Below are formation energies of 9 crystals that contain silver. None of the values is measured. They were computed in GPAW 26.7.0 with PBEsol. Mean atomic mass is derived from the formula. It is not an output of the calculations.

```
crystal     structure  formation energy (eV/atom)  mean atomic mass (u)
AgGeB        P6_3/mmc                       0.561                  63.8
CuAgRu           I4mm                       0.383                  90.8
InAgBi2         P-6m2                       0.075                 160.2
InCu2Ag         F-43m                       0.049                  87.4
NiCu4AgSn2       Amm2                      −0.015                  82.3
Al5Ni2AgRu       Pmm2                      −0.030                  51.2
Ag2TeH2O           Pm                      −0.162                  60.2
Li4AlAgSn2       C2/m                      −0.267                  50.0
AgF         rock salt                      −0.820                  63.4
```

The trend is positive. A higher formation energy usually comes with a higher mean atomic mass. AgGeB and InAgBi2 form an exception. AgGeB has a higher formation energy (0.561 eV/atom against 0.075 eV/atom). Its mean atomic mass is lower all the same (63.8 u against 160.2 u). Another departure involves Al5Ni2AgRu and AgF. With −0.030 eV/atom, Al5Ni2AgRu exceeds the −0.820 eV/atom of AgF in formation energy. The mean atomic mass of Al5Ni2AgRu still does not follow. At 51.2 u, it is lower than the 63.4 u of AgF.

These are calculated crystals. Some have not been made and exist only on paper. The calculations do not show which can be.